**Estimated Vickers hardness, formation energy and bulk modulus of crystals that contain arsenic**

For 10 crystals that contain arsenic, the estimated Vickers hardness, formation energy and bulk modulus were calculated with SevenNet-0+D3(BJ) in SevenNet 0.13.0 and are given in the table.

```
crystal,structure,estimated Vickers hardness (GPa),formation energy (eV/atom),bulk modulus (GPa)
AlGaSbAs,P3m1,2.95,-0.2153,56.1
Al2SbAs,P-4m2,3.33,-0.2511,62.5
GaIn4Sb3As2,Cm,2.04,-0.0926,45.2
Al2Ga2SbAs3,R3m,3.42,-0.2827,60.1
Al3As2P,I-4m2,4.98,-0.4834,82.4
Al5As4P,R3m,5.19,-0.4617,79.2
Al3Ga4As7,C2,4.51,-0.3719,68.4
AlGa2InSbAs3,R3m,2.78,-0.2240,54.3
In3As2P,I-4m2,3.29,-0.1672,56.3
Al2SbAs,Pmm2,3.27,-0.2532,61.9
```

The highest bulk modulus in the table belongs to Al3As2P (82.4 GPa), the lowest to GaIn4Sb3As2 (45.2 GPa). Where the estimated Vickers hardness is higher, the bulk modulus is mostly higher too. Al2Ga2SbAs3 goes against this: its estimated Vickers hardness is higher than that of Al2SbAs (P-4m2) (3.42 GPa against 3.33 GPa), yet its bulk modulus is lower (60.1 GPa against 62.5 GPa). The mean bulk modulus is 51.9 GPa among the 3 crystals that contain indium and 67.2 GPa among the rest.